## Computed density of states near the Fermi level and work function of films with (110) faces that contain boron

The table summarizes the density of states near the Fermi level and work function computed for 9 films with (110) faces that contain boron, using the PBEsol method as implemented in VASP 6.6.1.

| crystal | crystal structure | film | DOS within 0.2 eV of the Fermi level (states/eV per atom) | work function (eV) |
|---|---|---|---|---|
| RuOsB4(110) | Pmm2 | 9.7 Å | 0.3 | 5.466 |
| B7As5P2(110) | – | 12 Å, P at the surface | 0.1 | 5.235 |
| AlGa2BN4(110) | – | 8 Å, B at the surface | 0.1 | 5.094 |
| CoNi3B2(110) | Fmm2 | 7.2 Å | 0.9 | 4.953 |
| CoNiB(110) | Fmmm | 3.6 Å | 1.1 | 4.742 |
| B7Sb2As5(110) | – | 12 Å, Sb at the surface | 0.1 | 4.496 |
| HfVB2(110) | Pmn2_1 | 8.2 Å | 0.5 | 4.115 |
| B3SbP2(110) | – | 10 Å, Sb at the surface | 0.2 | 4.053 |
| InB2N3(110) | – | 8 Å, In at the surface | 0.3 | 3.985 |

The work function and the density of states near the Fermi level of the listed crystals do not appear to be correlated in any clear way. With 5.466 eV, the work function of RuOsB4(110) is the largest in the set. The smallest work function, 3.985 eV, is calculated for InB2N3(110).